For 15 crystals that contain magnesium, we calculated the minimum direct gaps with HSE06, using VASP. The results are collected in the table below. The geometries used throughout were relaxed beforehand with r2SCAN, a different method from the one used for the properties. Unlike the calculated values, the mean atomic mass comes from the formula rather than from the calculations.

```
crystal              minimum direct gap (eV)  mean atomic mass (u)
MgBeC4 (Cmmm)                           3.69                 13.56
Mg2Cd3Te5 (R3m)                         1.93                102.38
MgSe (wurtzite)                         3.64                 51.64
MgSe (P4_2/mnm)                         3.62                 51.64
MgWPb2O6 (Fm-3m)                        3.79                 71.85
Mg2Sc3GaO8 (R-3m)                       5.46                 27.23
MgSn2Pb3Se6 (P3m1)                      0.39                113.10
Mg3ZnSi2O8 (R-3m)                       5.74                 23.03
Mg2ZnCdS4 (P3m1)                        3.11                 44.33
MgZn4S5 (I-4m2)                         3.54                 44.61
Mg2Zn2CdSe5 (I-4m2)                     2.46                 68.66
Ba2MgWO6 (Fm-3m)                        4.19                 57.88
Mg3Hg2S5 (I-4m2)                        1.97                 63.44
MgTiO3 (C2/m)                           5.59                 24.03
NaMgBi (P4/nmm)                         0.72                 85.42
```

- Broadly, where the mean atomic mass is higher, the minimum direct gap is smaller.
- MgWPb2O6 and Mg2ZnCdS4 run against this pattern. MgWPb2O6 has the higher mean atomic mass (71.85 u vs. 44.33 u), and still its minimum direct gap, 3.79 eV, is larger than the 3.11 eV found for Mg2ZnCdS4.
- A second exception is Mg2Sc3GaO8, which has a higher mean atomic mass than MgBeC4 (27.23 u against 13.56 u), yet its minimum direct gap is larger than that of MgBeC4 (5.46 eV against 3.69 eV).
- The mean minimum direct gap is 4.95 eV among the 5 entries that contain oxygen and 2.51 eV among those that do not.